# Oxygen vacancies: calculated outward shift of the neighbours and defect formation energy

For 9 oxygen vacancies, the outward shift of the neighbours and defect formation energy were calculated with r2SCAN. The program used was the unnamed code. The table below shows the results.

```
crystal,crystal structure,defect,mean outward shift of neighbours (Å),defect formation energy (eV)
La2Lu2Y2O9,P3m1,"O vacancy (next to 3 La, 3 Lu and 6 O), cell of 44 atoms",0.027,6.662
Lu4NbAlO10,Cc,"O vacancy (site 5 of 10), cell of 31 atoms",0.087,6.560
ZrHf3O8,Pmm2,"O vacancy (site 3 of 6), cell of 23 atoms",-0.072,6.406
SnSiO4,Pc,"O vacancy (site 2 of 4), cell of 23 atoms",-0.218,5.239
Si3GeO8,Cmmm,"O vacancy (site 3 of 3), cell of 23 atoms",-0.167,5.215
SnO2,Pbcn,"O vacancy, cell of 47 atoms",-0.067,4.389
CaSO4,Cmcm,"O vacancy (site 1 of 2), cell of 47 atoms",-0.160,3.226
CrPb2O5,C2/m,"O vacancy (site 3 of 4), cell of 31 atoms",-0.302,3.054
Li3BiO4,P2/c,"O vacancy (5-fold site), cell of 31 atoms",0.109,2.396
```

Of all crystals in the table, the O vacancy in Li3BiO4 has the largest outward shift of the neighbours and the O vacancy in CrPb2O5 the smallest. In this table, the outward shift of the neighbours and the defect formation energy show no clear relation. Defect energies in this section are for neutral defects, with atoms exchanged with the pure elements.